### Table of transverse speed of sound and longitudinal speed of sound for crystals of three elements

Calculations with PET-OMAD-S, performed in UPET 0.3.1, provide the transverse speed of sound and longitudinal speed of sound of 11 crystals of three elements, which are shown in the table.

\begin{tabular}{lrrr}
\hline
crystal & structure & transverse speed of sound (km/s) & longitudinal speed of sound (km/s) \\
\hline
InTlPt & half-Heusler & 1.228 & 3.0 \\
AgSbTe2 & R-3m & 1.701 & 3.3 \\
AlTlSb2 & P-4m2 & 1.790 & 3.4 \\
BaSr3Te4 & Pm-3m & 1.961 & 3.5 \\
Cd4SeS3 & Amm2 & 1.754 & 3.9 \\
Al4CuIr & Pmmn & 2.471 & 5.0 \\
ScAlGa & Imma & 3.618 & 6.0 \\
Sc4Se3N & Pm-3m & 3.434 & 6.0 \\
TaNbAl6 & Amm2 & 3.857 & 6.4 \\
TaVAl6 & Cmmm & 4.075 & 6.8 \\
Sc3GaN4 & Cmmm & 5.133 & 8.7 \\
\hline
\end{tabular}

Crystals with a higher longitudinal speed of sound tend to have a higher transverse speed of sound as well, although the relation is not strict. A case that does not fit is that of Cd4SeS3 and AlTlSb2. The longitudinal speed of sound is 3.9 km/s for Cd4SeS3 and 3.4 km/s for AlTlSb2, and the transverse speed of sound is 1.754 km/s and 1.790 km/s, so the crystal with the higher longitudinal speed of sound here has the lower transverse speed of sound. In this set, Sc3GaN4 stands at the top in longitudinal speed of sound, with 8.7 km/s, and InTlPt at the bottom, with 3.0 km/s. Of the crystals listed, 3 contain scandium. Their mean longitudinal speed of sound is 6.9 km/s, while the mean for all others is 4.4 km/s.